### Substitution energy, change in volume per atom and distance to the site's neighbours of silicon-doped crystals that contain tellurium: calculated values

The table lists the calculated substitution energy, change in volume per atom and distance to the site's neighbours of 6 silicon-doped crystals that contain tellurium. All values were obtained with MACE-MPA-0 in MACE.

| crystal | crystal structure | defect | substitution energy (eV) | change in volume (%) | mean distance to neighbours (Å) |
|---|---|---|---|---|---|
| Ga2Te3 | I4_1md | Si-doped, cell of 30 atoms | 0.92 | -1.1 | 2.56 |
| GaIn2Te2Se | P3m1 | Si-doped, cell of 24 atoms | 1.01 | -0.2 | 2.82 |
| InCdSbTe | R3m | Si-doped, cell of 28 atoms | 1.05 | -2.0 | 2.59 |
| ZnGa2Te4 | I-4 | Si-doped, cell of 35 atoms | 1.11 | -0.8 | 2.57 |
| AlCuTeS | I2_12_12_1 | Si-doped, cell of 32 atoms | 1.71 | -0.6 | 2.41 |
| BeTe | zinc blende | Si-doped, cell of 54 atoms | 2.62 | -0.7 | 2.33 |

As a tendency, the crystals with the larger distances to the site's neighbours have the lower substitution energies. Si-doped InCdSbTe and Si-doped Ga2Te3 depart from this tendency. The distance to the site's neighbours of Si-doped InCdSbTe is larger (2.59 Å against 2.56 Å), but its substitution energy is higher (1.05 eV against 0.92 eV). Of all entries, Si-doped BeTe has the highest substitution energy (2.62 eV) and Si-doped Ga2Te3 the lowest substitution energy (0.92 eV). The energies listed are for neutral defects, taking the pure elements as the source and sink of atoms.